## Volume per atom and elastic constant C11 for a set of crystals that contain nitrogen

What follows is a table of 13 crystals that contain nitrogen with their volume per atom and elastic constant C11, each value calculated with PET-MAD-S 1.6 in UPET 0.3.1.

| crystal | volume per atom (Å³) | C11 (GPa) |
|---|---|---|
| Ga3SbAsN (P3m1) | 20.6 | 72 |
| AlGa2Sb2N (I-4m2) | 22.1 | 87 |
| CaMgHN (I-4m2) | 13.2 | 146 |
| Ca2NF (P-3m1) | 15.6 | 147 |
| Mg4HfN4 (P-43m) | 12.9 | 245 |
| Y4AlGa3N8 (P-4) | 14.0 | 269 |
| Zr2WMoN4 (P-6m2) | 12.8 | 304 |
| ScAl2Ga3N6 (P3m1) | 11.5 | 332 |
| Nb2Si2CN (P4mm) | 11.6 | 350 |
| LuScInN3 (I4mm) | 12.4 | 367 |
| TiWN (P3m1) | 12.0 | 442 |
| Ta2NbN3 (P-6) | 11.5 | 475 |
| TaMo2CN2 (P-6m2) | 10.5 | 490 |

The highest elastic constant C11 belongs to TaMo2CN2 and the lowest elastic constant C11 belongs to Ga3SbAsN, with values of 490 GPa and 72 GPa. The volume per atom and the elastic constant C11 broadly run against each other here, so that a larger volume per atom usually comes with a lower elastic constant C11.

TiWN and ScAl2Ga3N6 go against the trend. With a volume per atom of 12.0 Å³, TiWN lies above ScAl2Ga3N6 at 11.5 Å³, while its elastic constant C11 is higher, at 442 GPa against 332 GPa. The mean elastic constant C11 is 190 GPa for the 4 crystals that contain gallium and 330 GPa for all the others. It is worth remembering that some of these crystals exist only on paper, and calculations of this kind don't show whether all of them can be made.